Each row is one of 16 crystals that contain arsenic. The columns hold formation energy and mean nearest-neighbour distance. The values come from PBE+D3(BJ) calculations run in VASP.

| crystal | structure | formation energy (eV/atom) | mean nearest-neighbour distance (Å) |
|---|---|---|---|
| SbAsO4 | P2_1/m | −1.295 | 1.7712 |
| CaZnAsI | P3m1 | −0.740 | 2.6930 |
| V2AsPS6 | Cm | −0.565 | 2.2265 |
| Ga4As3P | Cm | −0.326 | 2.4089 |
| GaAs | wurtzite | −0.296 | 2.4569 |
| TaAsBr | P-6m2 | −0.293 | 2.6728 |
| VAsTe2Se2 | P2/m | −0.235 | 2.5700 |
| InAsS4 | P2/m | −0.200 | 2.4589 |
| InAuAsCl | Pmn2_1 | −0.176 | 2.5062 |
| As4Te3S3 | R3m | −0.106 | 2.6910 |
| Cd2AsPTe6 | Cm | −0.005 | 2.5905 |
| AuSbAsBr | R3m | 0.005 | 2.5476 |
| AlGaBAs3 | P6_3mc | 0.170 | 2.3034 |
| WAs2 | I4/mmm | 0.191 | 2.6582 |
| InB2As3 | P-3m1 | 0.260 | 2.1330 |
| SbAsPN | P3m1 | 0.626 | 2.2927 |

In this table, formation energy and mean nearest-neighbour distance show no clear relation. The formation energy ranges from −1.295 eV/atom for SbAsO4 to 0.626 eV/atom for SbAsPN.